# Electron affinity and minimum direct gap across films with (100) faces

Using GPAW with PW91, we calculated the electron affinity and minimum direct gap of 9 films with (100) faces. The table summarises these values. The crystal structures were not relaxed with the same method. That step had already been done with PBE.

| crystal | crystal structure | film | electron affinity (eV) | minimum direct gap (eV) |
|---|---|---|---|---|
| GaInAsP(100) | Pmn2_1 | 8.3 Å | 4.0 | 1.23 |
| HfO2(100) | P4_2/nmc | 9.0 Å | 2.0 | 3.25 |
| GaAlN2(100) | Pca2_1 | 13.7 Å | 3.6 | 2.25 |
| TiSiO4(100) | Cmmm | 15.7 Å | 6.6 | 0.94 |
| ZrO2(100) | P4_2/nmc | 9.1 Å | 2.3 | 3.04 |
| Sc2GeTe2Se2(100) | Imm2 | 8.5 Å | 4.1 | 0.65 |
| Ta2O5(100) | Cmmm | 7.7 Å | 4.2 | 2.94 |
| Cu3I2Br(100) | Imm2 | 4.2 Å | 2.3 | 1.68 |
| SnO2(100) | Pbcn | 9.6 Å | 6.9 | 0.98 |

Crystals with a larger minimum direct gap mostly have a smaller electron affinity, although this is a tendency rather than a strict rule. An exception appears with Ta2O5(100) and GaInAsP(100). The electron affinity of Ta2O5(100) is larger (4.2 eV, against 4.0 eV for GaInAsP(100)), even though Ta2O5(100) has the larger minimum direct gap (2.94 eV, against 1.23 eV). Among these crystals, SnO2(100) has the largest electron affinity, at 6.9 eV, and HfO2(100) the smallest electron affinity, at 2.0 eV.